Calculations with PBE+rVV10L in VASP 6.6.1 yield the band gap and electron affinity of 9 films that contain oxygen, which the table collects. Relaxation of the crystal structures had been done with PBEsol before the present calculations.

\begin{tabular}{lrrrr}
\hline
crystal & crystal structure & film & band gap (eV) & electron affinity (eV) \\
\hline
CoSbO4(110) & Imma & 6.3 Å & 0.568 & 5.2 \\
Cu2O(111) & Pn-3m & 9.8 Å & 0.538 & 4.3 \\
ZrGeO4(001) & I4\_1/a & 7.9 Å & 3.834 & 3.7 \\
ScGa2InO6(10-10) & P-3m1 & 11.5 Å & 1.876 & 4.5 \\
GeO2(001) & rutile & 7.2 Å & 0.581 & 6.4 \\
MgZr2O5(001) & Cmcm & 15.6 Å & 3.716 & 1.6 \\
MgGeO3(0001) & R-3 & 9.2 Å & 3.763 & 2.1 \\
Mg2ZnO3(10-10) & P-3m1 & 5.2 Å & 1.278 & 4.3 \\
LiInO2(100) & I4\_1/amd & 10.8 Å & 1.880 & 3.6 \\
\hline
\end{tabular}

On the whole, a larger band gap goes with a smaller electron affinity. The tendency does not hold for ZrGeO4(001) and MgZr2O5(001). Although ZrGeO4(001) has a larger band gap (3.834 eV, compared with 3.716 eV), its electron affinity is larger: 3.7 eV against 1.6 eV. Of the crystals in the table, GeO2(001) has the largest electron affinity, 6.4 eV, and MgZr2O5(001) the smallest electron affinity, 1.6 eV. The 3 crystals that contain magnesium have a mean electron affinity of 2.7 eV, the others one of 4.6 eV.